## Band gap and effective electron mass of crystals that contain tin

For each of 18 crystals that contain tin, the band gap and effective electron mass were calculated with r2SCAN in GPAW and entered in the table below.

| crystal | structure | band gap (eV) | electron mass (mₑ) |
|---|---|---|---|
| Si5SnN8 | Pm | 3.596 | 0.54 |
| HfSn3O8 | P2 | 3.056 | 0.30 |
| Zn5SnTe6 | P3m1 | 0.508 | 0.69 |
| TiSi2SnO8 | Pmmm | 1.763 | 1.05 |
| GeSnO4 | I-4 | 3.516 | 0.49 |
| MgSnO3 | Pnma | 3.026 | 0.31 |
| GeSnTeSe | R3m | 0.532 | 0.24 |
| MgSnPbS3 | P3m1 | 0.340 | 0.31 |
| K2SnBr6 | Fm-3m | 1.607 | 0.34 |
| ZrGeSn2Se4S4 | C2 | 1.722 | 0.80 |
| Si2GeSnO8 | Pmmm | 3.218 | 0.32 |
| TiSnS4 | P222_1 | 1.849 | 0.89 |
| Si4GeSnN8 | Pm | 3.337 | 0.46 |
| ZrSnTeS3 | P2_1 | 1.603 | 1.02 |
| TiGeSn2Se4S4 | C2 | 1.347 | 0.90 |
| SnSiO4 | Ima2 | 3.226 | 0.73 |
| HfSi2SnO8 | Cm | 3.879 | 0.44 |
| SnS2 | I-42d | 2.353 | 0.37 |

Of the crystals in the table, TiSi2SnO8 has the largest effective electron mass, at 1.05 mₑ, and GeSnTeSe the smallest, at 0.24 mₑ. No clear relation between the effective electron mass and the band gap appears in this table. The 3 crystals that contain titanium have a mean effective electron mass of 0.95 mₑ, the remainder one of 0.49 mₑ.

Calculations of this kind do not show whether all of these crystals can be made, and some of them exist only on paper.